Results on band gap, ionisation energy and electron affinity for films that contain silicon

For 8 films that contain silicon, the band gap, ionisation energy and electron affinity have been calculated with HSEsol, using the unnamed plane-wave code. The results are collected in the table below. The geometries were not relaxed in the present calculations. They had been relaxed earlier with PBE.

```
crystal          crystal structure                    film  band gap (eV)  ionisation energy (eV)  electron affinity (eV)
Si3Ge4Sn2C(010)                 Cm                   3.9 Å            1.0                   5.280                     4.3
Si2GeSn(11-20)                P3m1        10.3 Å, H-capped            1.6                   4.910                     3.3
Si2SO3(100)                      –   8 Å, S at the surface            1.6                   4.997                     3.4
Si3Sn(11-20)                   R3m         8.1 Å, H-capped            1.7                   5.048                     3.3
SnSiO4(010)                      –  10 Å, O at the surface            2.7                   8.193                     5.5
TiSiO4(100)                   Cmmm                  12.6 Å            2.9                   8.847                     6.0
SiC(10-10)                  P6_3mc         5.4 Å, H-capped            4.1                   5.709                     1.6
SiO2(100)                        –   8 Å, O at the surface            6.4                  10.008                     3.6
```

In general, the larger the band gap, the higher the ionisation energy, with some exceptions. This does not hold for Si2GeSn(11-20) and Si3Ge4Sn2C(010). The band gap is 1.6 eV for Si2GeSn(11-20) and 1.0 eV for Si3Ge4Sn2C(010), while the ionisation energy is 4.910 eV and 5.280 eV, so the ionisation energy of Si2GeSn(11-20) is lower. Taking separately the 4 crystals that contain oxygen, one obtains a mean ionisation energy of 8.011 eV. The other crystals give a mean of 5.237 eV. The highest ionisation energy in the table belongs to SiO2(100) (10.008 eV), the lowest to Si2GeSn(11-20) (4.910 eV).